### Results for crystals of space group P2/m (shear modulus and minimum optical phonon frequency)

For this table I ran the unnamed code with PBE on 14 crystals of space group P2/m and took their shear modulus and minimum optical phonon frequency from the output.

| crystal | shear modulus (GPa) | min. optical phonon at Γ (cm⁻¹) |
|---|---|---|
| Y4As3F3 | 22.49 | 31.19 |
| BaMgCd4Sb4 | 11.95 | -38.99 |
| NbMo5 | 107.76 | 136.72 |
| BaCaCd4Sb4 | 17.57 | 40.39 |
| BaSrCd4Sb4 | 17.26 | 40.43 |
| Al2CuAg | 29.06 | 96.45 |
| Ca3Mg3N4 | 40.10 | 57.89 |
| Zr2HfN3 | 148.60 | 106.96 |
| Sn4Te2SeS | 27.77 | -62.66 |
| ReW3 | 145.58 | 104.42 |
| TaVW2 | 74.89 | 131.76 |
| Y4P3F3 | 24.09 | 17.97 |
| HfW3O8 | 110.98 | 65.16 |
| NbVW2 | 76.89 | 138.56 |

- As far as I can see, shear modulus and minimum optical phonon frequency tend to rise together here.
- An exception I noticed is Sn4Te2SeS: its shear modulus of 27.77 GPa is above the 17.26 GPa of BaSrCd4Sb4, but its minimum optical phonon frequency, -62.66 cm⁻¹, is lower than the 40.43 cm⁻¹ I get for BaSrCd4Sb4.
- The same happens with Zr2HfN3 and NbVW2. The shear modulus is 148.60 GPa for Zr2HfN3 and 76.89 GPa for NbVW2, so the shear modulus of Zr2HfN3 is higher, and still the minimum optical phonon frequency of Zr2HfN3 (106.96 cm⁻¹) is lower than that of NbVW2 (138.56 cm⁻¹).
- Split by whether they contain cadmium, the crystals give mean shear moduli of 15.59 GPa (those 3) and 73.47 GPa (the rest).

The negative numbers among the phonon frequencies are imaginary frequencies, following the usual convention. Where they appear, the structure isn't stable in this form.